For each of 10 crystals of space group R3m, the table shows the maximum zone-centre phonon frequency without LO shift and bulk modulus. These are calculated values (PET-OMat-S, UPET).

```
crystal,"max. phonon at Γ, no LO shift (cm⁻¹)",bulk modulus (GPa)
InB4PN4,1264.77,205.03
TaSi7C8,883.29,203.55
Si7GeC8,903.10,202.97
V2CoIrSi8,391.65,140.36
Si7Ge2C,729.57,86.53
Y2Pd2BiSb,174.13,82.34
In5AsP4,313.60,55.80
Al5Sb4P,410.36,52.86
Cd4HgS5,280.49,52.58
In8SbAs2P5,306.47,50.96
```

The bulk modulus is highest for InB4PN4 (205.03 GPa) and lowest for In8SbAs2P5 (50.96 GPa). The bulk modulus mostly goes up with the maximum zone-centre phonon frequency without LO shift. Al5Sb4P and Y2Pd2BiSb are an exception. Al5Sb4P has a higher maximum zone-centre phonon frequency without LO shift than Y2Pd2BiSb (410.36 cm⁻¹ and 174.13 cm⁻¹), but a lower bulk modulus (52.86 GPa and 82.34 GPa). The mean bulk modulus is 158.35 GPa among the 4 crystals that contain silicon and 83.26 GPa among the others.